**Work function and density of states near the Fermi level in a set of films with (001) faces**

For 12 films with (001) faces, the work function and density of states near the Fermi level were obtained from PBE calculations carried out with SIESTA, and the results are collected in the following table. All calculations start from geometries that had been relaxed with PBEsol.

| crystal | crystal structure | film | work function (eV) | DOS within 0.2 eV of the Fermi level (states/eV per atom) |
|---|---|---|---|---|
| TiSe(001) | Pnma | 6.2 Å | 3.9 | 0.914 |
| MnCoSi(001) | Pnma | 13.6 Å | 3.9 | 0.759 |
| TiB(001) | Pnma | 9.1 Å | 3.3 | 0.713 |
| Ni3Ag2Sn2(001) | C2/m | 14.9 Å | 4.0 | 0.658 |
| NiS2(001) | Pa-3 | 8.3 Å | 4.7 | 0.643 |
| Mn2CoO3(001) | Immm | 17.8 Å | 3.4 | 0.620 |
| TaW2(001) | Fmmm | 13.5 Å | 4.5 | 0.594 |
| TiNbN2(001) | I4_1/amd | 4.3 Å | 2.5 | 0.589 |
| ScSi(001) | Cmcm | 9.1 Å | 3.5 | 0.520 |
| IrSi(001) | Pnma | 12.5 Å | 4.7 | 0.460 |
| Ta3V2C5(001) | – | 11 Å, V at the surface | 4.3 | 0.439 |
| MgHg2(001) | C2/m | 6.8 Å | 2.8 | 0.367 |

Knowing the density of states near the Fermi level of a crystal in the table gives little indication of its work function. Of all the entries, TiSe(001) shows the highest density of states near the Fermi level (0.914 states/eV per atom) and MgHg2(001) the lowest (0.367 states/eV per atom).